**Crystals of three elements: band gap and maximum atomic spin moment**

The following values of the band gap and maximum atomic spin moment refer to 6 crystals of three elements and were obtained from HISS calculations performed with the unnamed plane-wave code. The crystal structures had been relaxed with r2SCAN before these calculations were performed. Unlike the other columns, the mean atomic mass is obtained from the formula alone and not from the calculations.

```
crystal	band gap (eV)	max. spin moment of an atom (μB)	mean atomic mass (u)
MnNiF6 (R-3)	4.4	2.75	28.5
NiAsO4 (I4_1md)	2.0	1.08	32.9
InMoO4 (Cmmm)	2.9	0.64	45.8
TiAlCu (Imma)	0.0	1.26	46.1
LaMnO3 (R-3c)	0.0	3.74	48.4
FeNiPt2 (P4/mmm)	0.0	3.76	126.2
```

Taken as a whole, the data suggest that a higher mean atomic mass is usually accompanied by a smaller band gap. One departure from this pattern concerns InMoO4 and NiAsO4. The mean atomic mass of InMoO4 is higher (45.8 u against 32.9 u), while its band gap is larger (2.9 eV against 2.0 eV).